### Worked example with point defects in crystals that contain phosphorus: maximum atomic spin moment and defect formation energy

In this example, VASP 6.6.1 and PBEsol were used to calculate the maximum atomic spin moment and defect formation energy for 6 point defects in crystals that contain phosphorus, and the results are collected in the table below.

| crystal | crystal structure | defect | max. spin moment of an atom (μB) | defect formation energy (eV) |
|---|---|---|---|---|
| RuP4 | P-1 | Ru-on-P antisite (site 1 of 6), cell of 30 atoms | 0.5 | 5.1 |
| ZrPI | – | Zr-on-I antisite, sheet, cell of 36 atoms | 0.4 | 4.6 |
| Al6P5N | P31m | N interstitial, cell of 37 atoms | 0.2 | 1.0 |
| Li2Fe2AsP | P4mm | Fe-on-As antisite, cell of 24 atoms | 2.5 | 3.6 |
| Cr5P4I4 | P3m1 | I-on-Cr antisite (site 3 of 3), cell of 26 atoms | 3.1 | 2.9 |
| Co3Ni3As4P2 | Cm | Co-on-P antisite (next to 3 Co and 2 Ni), cell of 24 atoms | 1.7 | 2.3 |

Among these crystals, the Ru-on-P antisite in RuP4 has the highest defect formation energy (5.1 eV). The lowest value, 1.0 eV, is found for the N interstitial in Al6P5N. Next, look at defect formation energy against maximum atomic spin moment. Here the values do not follow any clear pattern.

Keep in mind that the defects are neutral and that their energies are given for exchange of atoms with the pure elements.